# Crystals of space group I-4m2, calculated density and formation energy

Listed here are 8 crystals of space group I-4m2 and their density and formation energy, each value calculated by VASP with optB88-vdW.

```
crystal    density (g/cm³)  formation energy (eV/atom)
AlGaPN                4.41                     -0.0158
GeBiSbS4              5.19                     -0.3500
SrZnCuGe2             6.11                     -0.4181
GeBiSbSe4             6.21                     -0.2179
GeBiSbTe4             6.51                     -0.0406
SrCuAgGe2             6.57                     -0.3598
SrCuPdGe2             6.82                     -0.5508
SrCuAuGe2             8.00                     -0.4530
```

Of all entries, SrCuAuGe2 has the highest density, 8.00 g/cm³, and AlGaPN the lowest density, 4.41 g/cm³. Density tends to be lower where formation energy is higher. One exception: the formation energy of GeBiSbTe4 is higher than that of GeBiSbS4, -0.0406 eV/atom against -0.3500 eV/atom, yet its density, 6.51 g/cm³, is higher than 5.19 g/cm³.